For 10 crystals that contain phosphorus, the band gap, formation energy, volume per atom and density were calculated with TM in VASP 6.6.1 and collected in the table below.

| crystal | structure | band gap (eV) | formation energy (eV/atom) | volume per atom (Å³) | density (g/cm³) |
|---|---|---|---|---|---|
| In3P2N | I-4m2 | 0.0 | 0.004 | 21.7 | 5.36 |
| MgAgP | P4/nmm | 0.0 | -0.289 | 17.2 | 5.25 |
| In3BiP2 | I-4m2 | 0.0 | 0.001 | 29.1 | 5.86 |
| In3SbP2 | I-4m2 | 0.2 | -0.077 | 28.2 | 5.18 |
| MgCuP | P4/nmm | 0.2 | -0.437 | 14.6 | 4.50 |
| B2PN | P-4m2 | 0.4 | -0.297 | 8.6 | 3.21 |
| Ga2CuPS2 | I-4m2 | 0.6 | -0.483 | 19.0 | 4.35 |
| BP | wurtzite | 0.8 | -0.389 | 11.5 | 3.03 |
| B2AsP | P-4m2 | 1.0 | -0.201 | 12.4 | 4.25 |
| Ac4AsPH4Br2 | C2/m | 1.5 | -1.366 | 22.1 | 7.37 |

A larger volume per atom tended to go with a higher density in this table. In3SbP2 and In3P2N did not fit this. The volume per atom of In3SbP2 was larger (28.2 Å³ against 21.7 Å³), but its density, 5.18 g/cm³, was lower than the 5.36 g/cm³ of In3P2N.

Densities were computed from two quantities: the mean atomic mass in u and the volume per atom in Å³. Dividing the first by the second and multiplying by 1.6605 gave the density in g/cm³. Of the crystals in the table, 3 contain indium. Their mean volume per atom was 26.3 Å³, against 15.1 Å³ for the others. At the two ends of the range of volume per atom stood In3BiP2 with 29.1 Å³ and B2PN with 8.6 Å³.